## Crystals of space group P3m1 compared by shear modulus, bulk modulus and elastic constant C13

Tabulated are calculated shear modulus, bulk modulus and elastic constant C13 (PET-OMat-S, UPET 0.3.1) for 15 crystals of space group P3m1.

\begin{tabular}{lrrr}
\hline
crystal & shear modulus (GPa) & bulk modulus (GPa) & C13 (GPa) \\
\hline
TiTaMoP3 & 109.2 & 173.3 & 132.7 \\
CuAg2Ru & 47.1 & 139.3 & 83.3 \\
Co3NiCu8Ag4 & 46.1 & 132.0 & 81.8 \\
Mg2AsI & 14.8 & 38.3 & 18.4 \\
Zn2CdTeS2 & 20.5 & 50.1 & 32.9 \\
TiNbN2 & 37.1 & 208.8 & 191.9 \\
Ta2Nb3MoC6 & 165.2 & 299.5 & 211.3 \\
Al4In4Sb5As3 & 22.5 & 46.2 & 26.2 \\
ZrW3N4 & 44.2 & 240.8 & 220.2 \\
MnFe2Co & 129.2 & 124.9 & 26.6 \\
Al6CoNiCu2 & 77.0 & 118.7 & 51.9 \\
InCuAuSb & 22.3 & 79.2 & 62.8 \\
InBSbAs & 32.1 & 60.4 & 32.3 \\
Ti2TaNbCo8 & 89.0 & 187.7 & 107.6 \\
In2SbAs & 20.2 & 42.5 & 22.2 \\
\hline
\end{tabular}

- The shear modulus is highest for Ta2Nb3MoC6, at 165.2 GPa, and lowest for Mg2AsI, at 14.8 GPa.
- Where the bulk modulus is higher, the shear modulus is usually higher too.
- ZrW3N4 and MnFe2Co run against this trend. The bulk modulus of ZrW3N4 is higher (240.8 GPa against 124.9 GPa), but its shear modulus is lower (44.2 GPa against 129.2 GPa).
- The mean shear modulus is 121.1 GPa for the 3 crystals that contain tantalum and 42.8 GPa for all others.